The effective hole mass, volume per atom, effective electron mass and minimum direct gap of 6 crystals of three elements were calculated with the unnamed plane-wave code at the r2SCAN level and are collected in the table.

| crystal | structure | hole mass (mₑ) | volume per atom (Å³) | electron mass (mₑ) | minimum direct gap (eV) |
|---|---|---|---|---|---|
| ZnHgSe2 | Pna2_1 | 0.152 | 25.868 | 0.1 | 0.512 |
| ZnCdSe2 | P-4m2 | 0.253 | 25.639 | 0.1 | 1.302 |
| HfSi4C5 | P3m1 | 0.444 | 11.403 | 0.5 | 1.357 |
| Mg4BeSe5 | I-4 | 0.528 | 24.220 | 0.2 | 3.457 |
| TaCu3Se4 | P-43m | 0.649 | 22.745 | 1.1 | 2.236 |
| Al3InN4 | P3m1 | 0.761 | 11.636 | 0.3 | 1.858 |

The volume per atom ranges from 11.403 Å³ for HfSi4C5 to 25.868 Å³ for ZnHgSe2. The effective electron mass generally runs against the volume per atom: where one is larger, the other is usually smaller. The tendency does not hold for TaCu3Se4 against HfSi4C5: the volume per atom is larger for TaCu3Se4 (22.745 Å³ against 11.403 Å³), whereas its effective electron mass is larger (1.1 mₑ against 0.5 mₑ).